## Calculated band gap, maximum zone-centre phonon frequency without LO shift and minimum optical phonon frequency for crystals of space group Cmcm that contain oxygen

Below are the band gap, maximum zone-centre phonon frequency without LO shift and minimum optical phonon frequency of 8 crystals of space group Cmcm that contain oxygen. Each value comes from a PBE calculation carried out in VASP 6.6.1.

| crystal | band gap (eV) | max. phonon at Γ, no LO shift (cm⁻¹) | min. optical phonon at Γ (cm⁻¹) |
|---|---|---|---|
| NbAsO4 | 1.421 | 797.80 | -190 |
| CaBi2O4 | 1.121 | 487.36 | -97 |
| KTaO3 | 4.088 | 874.90 | -71 |
| TaCuO3 | 1.538 | 810.80 | 53 |
| MgHf2O5 | 4.886 | 724.99 | 64 |
| LiTaO3 | 3.670 | 860.17 | 79 |
| SrSnO3 | 2.127 | 623.66 | 86 |
| LiH2ClO | 5.412 | 3385.07 | 91 |

The largest band gap belongs to LiH2ClO (5.412 eV) and the smallest to CaBi2O4 (1.121 eV). The minimum optical phonon frequency and the band gap largely go together: a higher minimum optical phonon frequency usually comes with a larger band gap. One exception is SrSnO3, which has a higher minimum optical phonon frequency than KTaO3 (86 cm⁻¹ against -71 cm⁻¹) but a smaller band gap (2.127 eV against 4.088 eV). Looking at the phonon table, we read any negative frequency as an imaginary one, since that is how imaginary frequencies are recorded here, and conclude that the structure is not stable in this form.